**Mean nearest-neighbour distance, formation energy and density for a set of crystals of space group P-62m**

The table lists the mean nearest-neighbour distance, formation energy and density of 10 crystals of space group P-62m, calculated with r2SCAN in VASP. The mean atomic mass comes from the formula alone, not from the calculations.

```
crystal   mean nearest-neighbour distance (Å)  mean atomic mass (u)  formation energy (eV/atom)  density (g/cm³)
Ta5NbN6                                 2.087                    90                       -1.37           13.116
CaLiP                                   2.763                    26                       -1.19            2.222
HfIrSi                                  2.557                   133                       -1.15           14.135
K5NaTe3                                 3.279                    67                       -1.04            2.525
CaAgAs                                  2.833                    74                       -0.90            5.756
TiGaNi                                  2.482                    59                       -0.59            7.151
Sc8Te                                   3.059                    54                       -0.33            3.662
Ta6NiGe2                                2.606                   143                       -0.32           14.440
HfCuSn                                  2.701                   120                       -0.23           10.837
NaMg5                                   3.197                    24                        0.06            1.676
```

In the table, K5NaTe3 has the largest mean nearest-neighbour distance, at 3.279 Å, and Ta5NbN6 has the smallest mean nearest-neighbour distance, at 2.087 Å. The density tends to fall as the mean nearest-neighbour distance rises.

Compare Sc8Te with CaLiP: the mean nearest-neighbour distance is 3.059 Å and 2.763 Å, so Sc8Te has the larger mean nearest-neighbour distance. The density of Sc8Te (3.662 g/cm³) is nevertheless higher than that of CaLiP (2.222 g/cm³). The same deviation also occurs for Ta6NiGe2 and Ta5NbN6. With 2.606 Å, Ta6NiGe2 has the larger mean nearest-neighbour distance of the two (Ta5NbN6: 2.087 Å), yet its density of 14.440 g/cm³ is higher than the 13.116 g/cm³ of Ta5NbN6.